**Results for crystals that contain arsenic: mean nearest-neighbour distance, density and maximum zone-centre phonon frequency without LO shift**

We computed the mean nearest-neighbour distance, density and maximum zone-centre phonon frequency without LO shift of 8 crystals that contain arsenic at the CHGNet 0.3.0 level in the chgnet package, and the table gathers the values. The mean atomic mass is not produced by the calculations but is fixed by the formula.

```
crystal,structure,mean nearest-neighbour distance (Å),mean atomic mass (u),density (g/cm³),"max. phonon at Γ, no LO shift (cm⁻¹)"
BAsO4,I-4,1.52,25.0,3.45,873
ScAsO4,I-4,1.75,30.6,2.31,912
Ga2AsP,P3m1,2.41,61.3,4.61,259
AlGa2As3,Imm2,2.48,65.2,4.57,207
MnPbAsF,P4/nmm,2.52,89.0,7.89,204
Ga3SbAs2,I-4m2,2.53,80.1,5.18,150
Ga2InAs3,I-4m2,2.53,79.8,5.15,180
AlIn3SbAs3,P3m1,2.64,89.7,5.10,208
```

At the top end of the density values sits MnPbAsF with 7.89 g/cm³. At the bottom end is ScAsO4 with 2.31 g/cm³. On the whole, the maximum zone-centre phonon frequency without LO shift falls as the density rises. One departure concerns Ga2AsP and AlGa2As3. With 4.61 g/cm³, Ga2AsP has a higher density than AlGa2As3 with 4.57 g/cm³, but its maximum zone-centre phonon frequency without LO shift is higher: 259 cm⁻¹ compared with 207 cm⁻¹.